Below are 13 films that contain germanium with their ionisation energy, band gap and electron affinity. All values are calculated, with PBE in CP2K. All calculations start from structures that I relaxed earlier with PBEsol.

| crystal | crystal structure | film | ionisation energy (eV) | band gap (eV) | electron affinity (eV) |
|---|---|---|---|---|---|
| GeSnO4(110) | I4_1md | 4.6 Å | 8.2 | 1.999 | 6.209 |
| SiGeN2O(100) | P2_1 | 4.8 Å | 7.1 | 2.798 | 4.253 |
| Ge2N2O(010) | Cc | 5.4 Å | 6.9 | 2.446 | 4.445 |
| ZnGeN2(100) | Pna2_1 | 8.2 Å | 5.6 | 1.201 | 4.351 |
| Ge2TeSe(11-20) | R3m | 6.1 Å | 4.9 | 0.507 | 4.381 |
| Si3Ge(100) | C2/m | 6.3 Å, H-capped | 4.9 | 1.491 | 3.380 |
| Ge4TeSeS2(010) | Cm | 9.9 Å | 4.9 | 0.679 | 4.176 |
| Si2Ge(11-20) | P3m1 | 5.8 Å, H-capped | 4.8 | 1.649 | 3.172 |
| Si5Ge(100) | Imm2 | 5.8 Å, H-capped | 4.7 | 1.524 | 3.177 |
| Si2Ge3Sn(010) | Cm | 4.0 Å, H-capped | 4.7 | 2.022 | 2.667 |
| SiGe(010) | Ama2 | 22.2 Å, H-capped | 4.6 | 0.701 | 3.869 |
| Si2GeSn(11-20) | P3m1 | 8.1 Å, H-capped | 4.4 | 1.370 | 3.071 |
| Si3Ge2Sn(010) | Imm2 | 8.1 Å, H-capped | 4.2 | 0.887 | 3.323 |

In this table the highest ionisation energy belongs to GeSnO4(110), with 8.2 eV, and the lowest ionisation energy to Si3Ge2Sn(010), with 4.2 eV. Where the electron affinity is larger, the ionisation energy tends to be higher too.

One deviation concerns Si3Ge2Sn(010) and Si2Ge3Sn(010): with 3.323 eV against 2.667 eV, Si3Ge2Sn(010) has the larger electron affinity, yet its ionisation energy, 4.2 eV, is lower than the 4.7 eV of Si2Ge3Sn(010). I find another exception in SiGe(010) versus Si2Ge(11-20). The electron affinity is larger for SiGe(010), 3.869 eV against 3.172 eV, but the ionisation energy of SiGe(010) (4.6 eV) is lower than that of Si2Ge(11-20) (4.8 eV).